# Crystals of three elements, calculated minimum direct gap and density

Calculations with PBEsol in Quantum ESPRESSO 7.5 gave the minimum direct gap and density of 15 crystals of three elements, which are listed here.

| crystal | structure | minimum direct gap (eV) | density (g/cm³) |
|---|---|---|---|
| SrTiN2 | P4/nmm | 0.7 | 4.779 |
| K2Si2O5 | I4_1/a | 4.5 | 2.417 |
| Na2GeO3 | Cmc2_1 | 3.3 | 3.306 |
| B2SeC | I-42d | 0.6 | 4.814 |
| AlGaO3 | Pmn2_1 | 2.5 | 3.393 |
| ZrTi3O8 | Pm | 3.2 | 2.871 |
| NaNbO3 | R3c | 2.7 | 4.549 |
| MgB2H8 | P4_2nm | 5.1 | 0.970 |
| Ba2SeS | P4/mmm | 1.9 | 4.763 |
| ScB3N4 | P-43m | 3.5 | 3.585 |
| SrMgF4 | P4/nmm | 5.9 | 4.030 |
| ZrCoBi | half-Heusler | 1.7 | 10.282 |
| Rb2PtF6 | Fm-3m | 2.7 | 5.030 |
| KTlI2 | P-3m1 | 2.8 | 4.927 |
| Zr3Sn3N8 | R-3m | 1.8 | 6.585 |

At 10.282 g/cm³, the density of ZrCoBi is the highest in the set. That of MgB2H8, 0.970 g/cm³, is the lowest. The minimum direct gap is mostly smaller where the density is higher, though not in every case. The tendency does not hold for SrMgF4 and ZrTi3O8. The density of SrMgF4 is higher, 4.030 g/cm³ against 2.871 g/cm³, but its minimum direct gap, 5.9 eV, is larger than that of ZrTi3O8, 3.2 eV. Averaged over the 3 crystals that contain zirconium, the density is 6.579 g/cm³, against 3.880 g/cm³ for the rest.